This table holds calculated density, volume per atom and band gap for 9 crystals of space group I-4m2 that contain arsenic. The method is PBEsol, and the program is Quantum ESPRESSO. The column with the mean atomic mass needs no calculation. The formula fixes it.

\begin{tabular}{lrrrr}
\hline
crystal & density (g/cm³) & mean atomic mass (u) & volume per atom (Å³) & band gap (eV) \\
\hline
Al2GaAsN2 & 4.4 & 38 & 14.13 & 0.000 \\
In3As2P & 5.3 & 88 & 27.24 & 0.000 \\
In5AsP2N2 & 5.7 & 74 & 21.38 & 0.000 \\
Al2CuAsS2 & 3.6 & 43 & 19.56 & 0.842 \\
AlIn4As5 & 5.3 & 86 & 27.05 & 0.000 \\
Ga3As2P & 5.0 & 65 & 21.80 & 0.828 \\
In5SbAs4 & 5.6 & 100 & 29.42 & 0.000 \\
Al3As2P & 3.3 & 44 & 22.04 & 1.326 \\
Al2InSb2As & 4.7 & 81 & 28.52 & 0.354 \\
\hline
\end{tabular}

Crystals with a higher mean atomic mass mostly have a larger volume per atom too. Compare In5AsP2N2 and Al3As2P. The mean atomic mass of In5AsP2N2 is higher, 74 u against 44 u, but its volume per atom is smaller: 21.38 Å³ against 22.04 Å³. The 5 crystals that contain indium have a mean volume per atom of 26.72 Å³. The others average 19.38 Å³. The volume per atom ranges from 14.13 Å³ for Al2GaAsN2 up to 29.42 Å³ for In5SbAs4. In Al3As2P 22.04 Å³, Ga3As2P 21.80 Å³, In3As2P 27.24 Å³, one element moves down its group, and the volume per atom shows no steady trend.